The table below lists the change in volume per atom, substitution energy and distance to the site's neighbours of 14 antimony-doped crystals, all calculated with PBEsol in VASP.

\begin{tabular}{lrrrrr}
\hline
crystal & crystal structure & defect & change in volume (\%) & substitution energy (eV) & mean distance to neighbours (Å) \\
\hline
Cd3TeSeS & P3m1 & Sb-doped, cell of 24 atoms & -0.462 & 1.290 & 2.74 \\
CdHg4Te5 & R3m & Sb-doped, cell of 30 atoms & -0.438 & 0.772 & 2.72 \\
Pb4Se3S & R-3m & Sb-doped, cell of 32 atoms & 0.152 & 1.791 & 3.07 \\
NbH & I4/mmm & Sb-doped, cell of 32 atoms & 0.824 & 0.947 & 2.26 \\
Cr2CdS4 & spinel & Sb-doped, cell of 28 atoms & 1.351 & 2.075 & 2.58 \\
RuGe & P2\_13 & Sb-doped, cell of 32 atoms & 1.504 & 0.990 & 2.84 \\
FeSe2 & Pnnm & Sb-doped, cell of 24 atoms & 1.694 & 0.900 & 2.50 \\
MgZn4BeSe6 & P3m1 & Sb-doped, cell of 36 atoms & 2.003 & 3.054 & 2.82 \\
Mg2Zn2BeS5 & R3m & Sb-doped, cell of 40 atoms & 2.019 & 3.460 & 2.48 \\
W2Si3Ge & P2/m & Sb-doped, cell of 24 atoms & 2.282 & 1.764 & 2.73 \\
MgZnSe2 & I-42d & Sb-doped, cell of 32 atoms & 2.285 & 4.042 & 2.82 \\
Mg3Al2O6 & R3m & Sb-doped, cell of 44 atoms & 2.793 & 6.431 & 2.20 \\
KAlSiO4 & P6\_3 & Sb-doped, cell of 42 atoms & 2.971 & 6.572 & 1.95 \\
Ge2SiN4 & R3m & Sb-doped, cell of 28 atoms & 3.631 & 3.335 & 1.99 \\
\hline
\end{tabular}

Of all the crystals here, Sb-doped Ge2SiN4 has the largest change in volume per atom, at 3.631 %, and Sb-doped Cd3TeSeS the smallest change in volume per atom, at −0.462 %. A higher substitution energy tends to go with a larger change in volume per atom in this table.

The trend is not without exceptions. The substitution energy of Sb-doped Pb4Se3S is higher than that of Sb-doped FeSe2, 1.791 eV compared with 0.900 eV, but the change in volume per atom of Sb-doped Pb4Se3S is smaller: 0.152 % against 1.694 %. The same thing happens with Sb-doped Cd3TeSeS and Sb-doped NbH, whose substitution energies are 1.290 eV and 0.947 eV respectively. Despite the higher substitution energy, Sb-doped Cd3TeSeS ends up with a change in volume per atom of −0.462 %, which is smaller than the 0.824 % of Sb-doped NbH. Those 3 crystals that contain cadmium come out at 0.150 % for the mean change in volume per atom, and the remaining crystals at 2.014 %.

Energies are quoted for neutral defects, with the pure elements serving as the source and sink of atoms.